The values in this table come from r2SCAN calculations in GPAW 26.7.0 and cover the volume per atom, formation energy and density of 8 crystals of three elements.

```
crystal,volume per atom (Å³),formation energy (eV/atom),density (g/cm³)
Ba3PbO (Pm-3m),33.5,-1.58,6.306
YTiO3 (cubic perovskite),11.5,-3.24,5.313
Y2MgC2 (P-6m2),18.3,0.06,4.095
Ga5InAs6 (P3m1),23.8,-0.43,5.315
TaNbP2 (P4/mmm),16.2,-0.61,8.618
Cu2BrCl (P3m1),21.1,-0.48,4.765
Mg2CdH6 (Fm-3m),9.3,0.39,3.306
Ti3VSi8 (Amm2),13.9,-0.47,4.175
```

A higher formation energy tends to go with a lower density in this table. The tendency does not hold between Ga5InAs6 and Cu2BrCl: the formation energy is -0.43 eV/atom for Ga5InAs6 and -0.48 eV/atom for Cu2BrCl, but the density is 5.315 g/cm³ for Ga5InAs6 and 4.765 g/cm³ for Cu2BrCl, so Ga5InAs6 has the higher density. Mg2CdH6 marks the lower end of the density values with 3.306 g/cm³, and TaNbP2 the upper end with 8.618 g/cm³.